## The minimum direct gap and formation energy of crystals of space group C2/m

The table below lists the minimum direct gap and formation energy of 18 crystals of space group C2/m, which we calculate with PBEsol in VASP. The mean atomic mass in the table is not a result of the calculations but follows from the formula.

```json
[
  {"crystal": "SnPb5Te6", "minimum direct gap (eV)": 0.391, "mean atomic mass (u)": 160, "formation energy (eV/atom)": -0.3566},
  {"crystal": "CsAg3S2", "minimum direct gap (eV)": 0.400, "mean atomic mass (u)": 87, "formation energy (eV/atom)": -0.4177},
  {"crystal": "Pb8Te4Se3S", "minimum direct gap (eV)": 0.404, "mean atomic mass (u)": 152, "formation energy (eV/atom)": -0.4486},
  {"crystal": "Pb7Te6Se", "minimum direct gap (eV)": 0.555, "mean atomic mass (u)": 164, "formation energy (eV/atom)": -0.3936},
  {"crystal": "Cd2GeSn2O8", "minimum direct gap (eV)": 0.782, "mean atomic mass (u)": 51, "formation energy (eV/atom)": -1.4616},
  {"crystal": "Na2Cu2WO6", "minimum direct gap (eV)": 0.847, "mean atomic mass (u)": 41, "formation energy (eV/atom)": -1.4942},
  {"crystal": "Li3Ag5O4", "minimum direct gap (eV)": 0.852, "mean atomic mass (u)": 52, "formation energy (eV/atom)": -0.7276},
  {"crystal": "Y2Si2Se7", "minimum direct gap (eV)": 0.956, "mean atomic mass (u)": 72, "formation energy (eV/atom)": -0.8878},
  {"crystal": "Ca2TiPtO6", "minimum direct gap (eV)": 1.148, "mean atomic mass (u)": 42, "formation energy (eV/atom)": -2.4460},
  {"crystal": "Ba2LaAg5S6", "minimum direct gap (eV)": 1.427, "mean atomic mass (u)": 82, "formation energy (eV/atom)": -1.0870},
  {"crystal": "Nb4Ag2O11", "minimum direct gap (eV)": 1.611, "mean atomic mass (u)": 45, "formation energy (eV/atom)": -2.2444},
  {"crystal": "Y3Ga4N7", "minimum direct gap (eV)": 1.735, "mean atomic mass (u)": 46, "formation energy (eV/atom)": -0.8419},
  {"crystal": "Hf2GeSnO8", "minimum direct gap (eV)": 2.071, "mean atomic mass (u)": 56, "formation energy (eV/atom)": -2.4781},
  {"crystal": "Na2Nb4O11", "minimum direct gap (eV)": 2.673, "mean atomic mass (u)": 35, "formation energy (eV/atom)": -2.6416},
  {"crystal": "LiZr2BiO6", "minimum direct gap (eV)": 2.683, "mean atomic mass (u)": 49, "formation energy (eV/atom)": -2.5671},
  {"crystal": "Li5NbO5", "minimum direct gap (eV)": 3.210, "mean atomic mass (u)": 19, "formation energy (eV/atom)": -2.3582},
  {"crystal": "LiScZr2O6", "minimum direct gap (eV)": 3.455, "mean atomic mass (u)": 33, "formation energy (eV/atom)": -3.1632},
  {"crystal": "BaSi2O5", "minimum direct gap (eV)": 3.986, "mean atomic mass (u)": 34, "formation energy (eV/atom)": -2.7877}
]
```

On the whole, the minimum direct gap falls as the formation energy rises, with some exceptions. Compared with Na2Cu2WO6, Y3Ga4N7 has a higher formation energy, −0.8419 eV/atom against −1.4942 eV/atom, but a minimum direct gap that is larger, 1.735 eV against 0.847 eV.